Computed mean nearest-neighbour distance and work function of films with (111) faces

For 6 films with (111) faces we calculated the mean nearest-neighbour distance and work function with PBE in GPAW, and the results are gathered in the table below.

| crystal | crystal structure | film | mean nearest-neighbour distance (Å) | work function (eV) |
|---|---|---|---|---|
| K(111) | bcc | 13.6 Å | 4.45 | 2.2 |
| LiZn(111) | Fd-3m | 7.1 Å | 2.58 | 2.9 |
| Fe(111) | bcc | 5.7 Å | 2.40 | 4.0 |
| AlInCu6(111) | – | 8 Å, In at the surface | 2.59 | 4.4 |
| VPt3(111) | Cu3Au type | 9.0 Å | 2.64 | 5.2 |
| PtIr(111) | – | 9 Å, Ir at the surface | 2.73 | 5.7 |

No clear trend links the work function to the mean nearest-neighbour distance in the data shown here. The largest work function in the table belongs to PtIr(111) (5.7 eV), and the smallest to K(111) (2.2 eV).